Worked example: the band gap, ionisation energy, mean nearest-neighbour distance and electron affinity of films with (010) faces that contain antimony

The table below lists the band gap, ionisation energy, mean nearest-neighbour distance and electron affinity of 15 films with (010) faces that contain antimony. All values were calculated with r2SCAN in VASP.

```
crystal	crystal structure	film	band gap (eV)	ionisation energy (eV)	mean nearest-neighbour distance (Å)	electron affinity (eV)
CdSb(010)	Pbca	4.1 Å	1.127	4.6	2.782	3.52
AlIn2SbP2(010)	Imm2	10.7 Å	0.671	4.8	2.524	4.14
Al2GaInSb2P2(010)	Cm	6.2 Å	0.790	5.2	2.458	4.38
GaIn3Sb2As2(010)	Cm	6.6 Å	0.540	5.0	2.601	4.43
Al4GaSb4As(010)	Cm	6.5 Å	0.363	5.2	2.576	4.83
Al5SbAs3P(010)	Cm	8.1 Å	1.488	5.6	2.417	4.11
Ga2In2SbAs3(010)	Cm	4.2 Å	1.759	5.3	2.487	3.58
AlIn2Sb3(010)	Imm2	20.3 Å	0.954	4.8	2.733	3.84
Al2GaSb3(010)	Imm2	19.6 Å	0.872	4.9	2.662	4.04
KSb2(010)	C2/m	8.4 Å	0.452	4.0	3.050	3.55
GeSnSb2Te5(010)	Cm	6.2 Å	0.954	4.6	2.785	3.68
AlIn2SbAs2(010)	Imm2	8.6 Å	0.999	4.9	2.597	3.89
Al4SbAs3(010)	Cm	6.2 Å	0.506	5.5	2.466	4.97
Ga3Sb2As(010)	Imm2	12.7 Å	0.570	4.8	2.520	4.20
Al2InSb2As(010)	Cm	6.6 Å	0.441	5.1	2.556	4.69
```

In most cases, a crystal whose ionisation energy is higher has a mean nearest-neighbour distance that is smaller. Not every crystal fits this picture. For GaIn3Sb2As2(010) the ionisation energy is 5.0 eV, which is higher than the 4.8 eV of AlIn2SbP2(010), but for AlIn2SbP2(010) the mean nearest-neighbour distance is 2.524 Å, and that of GaIn3Sb2As2(010), 2.601 Å, is larger. Of the crystals in the table, KSb2(010) has the largest mean nearest-neighbour distance, 3.050 Å, and Al5SbAs3P(010) has the smallest, 2.417 Å.